### Calculated estimated Vickers hardness and transverse speed of sound for crystals that contain indium

Listed here are 17 crystals that contain indium together with their estimated Vickers hardness and transverse speed of sound, which were obtained from MACE-MPA-0 calculations in MACE 0.3.16.

| crystal | structure | estimated Vickers hardness (GPa) | transverse speed of sound (km/s) |
|---|---|---|---|
| AlGaInN3 | Cc | 13.0 | 3.92 |
| Al2Ga3InP6 | C2 | 6.2 | 3.40 |
| Al2Ga3InP3N3 | P31m | 6.9 | 3.21 |
| Al2Ga2InAs2P3 | Cm | 5.7 | 3.08 |
| Ga3In2P5 | R3m | 5.3 | 2.88 |
| Al3In3As2N4 | P3m1 | 5.8 | 2.75 |
| GaIn2P3 | P3m1 | 4.7 | 2.66 |
| GaIn3P4 | Amm2 | 4.7 | 2.64 |
| InP | zinc blende | 4.3 | 2.51 |
| In2AsP | F-43m | 3.6 | 2.21 |
| Ga4InSb5 | I-4 | 3.6 | 2.11 |
| In5Sb2P3 | Cm | 3.2 | 2.06 |
| GaIn6As7 | R3 | 3.3 | 2.03 |
| GaInSb2 | P3m1 | 3.3 | 2.01 |
| In6Sb2As2PN | P1 | 3.3 | 1.98 |
| GaInSb2 | P-4m2 | 3.2 | 1.97 |
| Ga2In3Sb4As | R3m | 3.0 | 1.92 |

- There is a general tendency for the estimated Vickers hardness to be higher where the transverse speed of sound is higher.
- Compared with In6Sb2As2PN, In5Sb2P3 has a higher transverse speed of sound (2.06 km/s vs. 1.98 km/s) and still a lower estimated Vickers hardness (3.2 GPa vs. 3.3 GPa), contrary to the trend.
- Of all entries, Ga2In3Sb4As has the lowest transverse speed of sound at 1.92 km/s, whereas AlGaInN3 reaches 3.92 km/s, the highest transverse speed of sound listed.
- Averaged over the 5 entries that contain aluminium, the transverse speed of sound is 3.27 km/s, whereas the remaining crystals average 2.25 km/s.